Point defects in crystals that contain iridium: outward shift of the neighbours and density of states near the Fermi level

The outward shift of the neighbours and density of states near the Fermi level given here for 7 point defects in crystals that contain iridium came from PBEsol calculations run in GPAW.

```
crystal,crystal structure,defect,mean outward shift of neighbours (Å),DOS within 0.4 eV of the Fermi level (states/eV per atom)
Li2InIr,F-43m,"Ir vacancy, cell of 31 atoms",0.02,0.348
Al3Cu3Ir2,P3m1,"Ir vacancy (next to 6 Al and 5 Cu), cell of 31 atoms",0.03,0.366
BaIr2B2,I4/mmm,"B vacancy, cell of 24 atoms",0.02,0.395
LiGa2Ir,I4/mmm,"Li vacancy, +1.5% biaxial strain in the (001) plane, cell of 31 atoms",-0.05,0.400
Nb3Ir,Pm-3n,"Nb vacancy, cell of 31 atoms",-0.03,0.800
CaIr2,cubic Laves,"Ca vacancy, cell of 23 atoms",-0.09,0.928
AlIr3,Cu3Au type,"Al vacancy, cell of 31 atoms",-0.04,0.936
```

The outward shift of the neighbours was largest for the Ir vacancy in Al3Cu3Ir2 and smallest for the Ca vacancy in CaIr2, with values of 0.03 Å and -0.09 Å. In most pairs of crystals, the one with the higher density of states near the Fermi level had the smaller outward shift of the neighbours.

The Ir vacancy in Al3Cu3Ir2 and the Ir vacancy in Li2InIr did not fit this. The density of states near the Fermi level of the Ir vacancy in Al3Cu3Ir2 was higher (0.366 states/eV per atom against 0.348 states/eV per atom), but its outward shift of the neighbours, 0.03 Å, was larger than the 0.02 Å of the Ir vacancy in Li2InIr. With almost equal densities of states near the Fermi level, 0.928 states/eV per atom for the Ca vacancy in CaIr2 and 0.936 states/eV per atom for the Al vacancy in AlIr3, the two crystals still differed clearly in outward shift of the neighbours: -0.09 Å against -0.04 Å.